**Crystals of space group Cmmm compared by Fermi velocity and volume per atom**

For 12 crystals of space group Cmmm we give the Fermi velocity and volume per atom. All values were computed with r2SCAN using the unnamed code.

```
crystal,mean Fermi velocity (×10⁵ m/s),volume per atom (Å³)
Ba3Cu,2.19,54.269
Ba3Ni,3.05,49.331
Hf2TiN,3.22,16.382
TiTa,3.67,17.528
HfTiSi2,4.07,15.944
IrW,4.20,15.054
ZrNb,4.21,20.171
NbRu,4.29,15.769
TaRu,4.66,15.726
TiAl3,4.80,15.965
NiCu3,4.81,11.121
TiW3,4.91,15.946
```

The Fermi velocity ranges from 2.19 ×10⁵ m/s for Ba3Cu to 4.91 ×10⁵ m/s for TiW3. The Fermi velocity tends to fall as the volume per atom rises. Compare TiAl3 with IrW: the volume per atom is 15.965 Å³ and 15.054 Å³ respectively, so TiAl3 has the larger volume per atom, yet its Fermi velocity is higher (4.80 ×10⁵ m/s against 4.20 ×10⁵ m/s).